### Table of densities of states near the Fermi level for crystals that contain indium

The table below covers 9 crystals that contain indium. Its columns give the densities of states near the Fermi level. None of these values was measured. They come from PBE calculations in GPAW 26.7.0. Unlike the other columns, the mean atomic mass depends only on the formula.

| crystal | structure | mean atomic mass (u) | DOS within 0.2 eV of the Fermi level (states/eV per atom) |
|---|---|---|---|
| Co3InN | Pm-3m | 61.13 | 0.581 |
| InPb | CsCl type | 161.01 | 0.509 |
| In2SbAs3 | P-6m2 | 96.03 | 0.470 |
| InPb2N | P6_3/mmc | 135.81 | 0.442 |
| In2Pd | R3m | 112.02 | 0.422 |
| InNi2Ge | Heusler | 76.21 | 0.415 |
| InAgAu3 | P3m1 | 162.72 | 0.332 |
| Cs2InAuI6 | P4/mmm | 133.90 | 0.118 |
| YInAs2N4 | P-4m2 | 51.20 | 0.065 |

The density of states near the Fermi level spans a range from 0.065 states/eV per atom for YInAs2N4 to 0.581 states/eV per atom for Co3InN. The density of states near the Fermi level and the mean atomic mass do not follow each other in any clear way in this set.